# The density, lattice parameter a and elastic constant C11 of crystals with the zinc-blende structure

The entries of the following table give the density, lattice parameter a and elastic constant C11 of 14 crystals with the zinc-blende structure, as computed with MACE-MPA-0 in MACE 0.3.16.

```
crystal,density (g/cm³),a (Å),C11 (GPa)
NbC,6.2,4.838,181.1
ScN,3.3,4.902,174.6
SnC,6.8,5.047,166.9
InN,6.6,5.062,147.2
CuO,5.7,4.527,138.1
CdO,6.2,5.150,100.0
GaAs,5.1,5.739,92.0
AlSb,4.1,6.208,76.3
GeSn,5.6,6.108,69.8
GaSb,5.3,6.203,69.1
HgS,7.1,6.010,58.4
CdSe,5.2,6.235,47.7
CuCl,4.1,5.432,44.2
GePb,7.2,6.359,39.2
```

The elastic constant C11 ranges from 39.2 GPa for GePb to 181.1 GPa for NbC. Sorting the crystals by lattice parameter a reveals a general tendency for the elastic constant C11 to be lower where the lattice parameter a is larger. A counterexample is provided by AlSb, whose lattice parameter a of 6.208 Å is larger than the 5.432 Å of CuCl, while its elastic constant C11 of 76.3 GPa is higher than that of CuCl, which is 44.2 GPa.